The table lists the gap between filled and empty levels and maximum atomic spin moment of 6 point defects in crystals that contain indium. The values were calculated with LDA in VASP. All structures were first relaxed with r2SCAN. The values were then calculated on these structures.

| crystal | crystal structure | defect | gap between filled and empty levels (eV) | max. spin moment of an atom (μB) |
|---|---|---|---|---|
| InAs | zinc blende | Na-doped, cell of 32 atoms | 0.000 | 0.00 |
| InAlSb2 | P3m1 | Al-on-Sb antisite (next to 1 Al and 3 In), cell of 36 atoms | 0.000 | 0.00 |
| ZnAlInO4 | Imma | Cd-doped, cell of 28 atoms | 0.000 | 0.13 |
| InAgGeSe4 | I-4 | In vacancy, cell of 34 atoms | 0.112 | 0.24 |
| In2Si2O7 | C2/m | As-doped, cell of 44 atoms | 0.388 | 0.33 |
| InBO3 | R-3c | B vacancy, cell of 39 atoms | 0.400 | 0.73 |

The maximum atomic spin moment and the gap between filled and empty levels tend to rise together. A larger maximum atomic spin moment usually goes with a larger gap between filled and empty levels. The 3 crystals that contain oxygen have a mean gap between filled and empty levels of 0.263 eV. The others have a mean of 0.037 eV.